Calculated density and mean nearest-neighbour distance for crystals that contain molybdenum

In this exercise we look at 13 crystals that contain molybdenum. Their density and mean nearest-neighbour distance were calculated with MACE-MPA-0, using MACE, and are listed in the table. Only the formula is needed for the mean atomic mass, so it does not depend on the calculations. Keep in mind that some of these crystals exist only on paper. Whether each of them can be made is not something these calculations tell us.

```
crystal     structure  density (g/cm³)  mean nearest-neighbour distance (Å)  mean atomic mass (u)
MoTe2O9          Cmmm            4.532                               1.9255                 41.26
HfTi2MoO8        C2/m            5.933                               1.9999                 41.51
HfMoO4           Cmmm            7.440                               2.0781                 56.41
TiAu2MoO6      P4/mmm            8.473                               2.0925                 63.38
TiMoC             R3m            6.904                               2.1075                 51.94
Fe2CoMo3B3       Amm2            8.890                               2.2190                 54.54
HfTaMoC3        P-3m1           12.040                               2.2288                 81.90
Mo3P            I-42m            9.276                               2.4616                 79.71
CrMo        CsCl type            8.962                               2.6112                 73.97
Ru3Mo           Fm-3m           11.192                               2.6793                 99.79
MoSb2            Pnnm            7.918                               2.7286                113.16
TaWMo3             Cm           13.328                               2.7340                130.53
Nb3Mo4           C2/m            9.458                               2.7520                 94.65
```

Nb3Mo4 has the largest mean nearest-neighbour distance in the table, 2.7520 Å, and MoTe2O9 the smallest, 1.9255 Å. A larger mean nearest-neighbour distance mostly goes with a higher mean atomic mass in this table. Compare TiMoC with HfMoO4. The mean nearest-neighbour distance of TiMoC is larger (2.1075 Å against 2.0781 Å), while its mean atomic mass is lower (51.94 u against 56.41 u). With almost equal mean nearest-neighbour distance, 2.7340 Å for TaWMo3 and 2.7520 Å for Nb3Mo4, the two crystals still differ clearly in mean atomic mass, 130.53 u against 94.65 u.